### Calculated mean nearest-neighbour distance and interlayer binding energy of sheets that contain iodine

Calculations with PBE+D3(BJ) in VASP yield the mean nearest-neighbour distance and interlayer binding energy of the 8 sheets that contain iodine in the table.

```
crystal,form,mean nearest-neighbour distance (Å),binding energy of the two layers (J/m²)
LaLuGeI2,"parallel, I over I",3.0254,0.17
Ce2TeI2,"parallel, I over I",3.1462,0.17
Cd2AsI,"parallel, I over As",2.6888,0.19
NiICl,"turned 180°, Cl over I",2.5308,0.20
MgI2,"parallel, I over a deeper I",2.9134,0.21
Zn2PI,"turned 180°, I over P",2.4072,0.22
CuI,"parallel, I over Cu",2.5932,0.32
NbIN,"turned 180°, I over I",2.3517,0.40
```

Of the crystals listed, Ce2TeI2 has the largest mean nearest-neighbour distance, at 3.1462 Å, and NbIN the smallest mean nearest-neighbour distance, at 2.3517 Å. As a tendency, crystals whose mean nearest-neighbour distance is larger have a lower interlayer binding energy. A counterexample is MgI2, whose mean nearest-neighbour distance of 2.9134 Å is larger than the 2.6888 Å of Cd2AsI, while its interlayer binding energy, 0.21 J/m², is higher than the 0.19 J/m² found for Cd2AsI.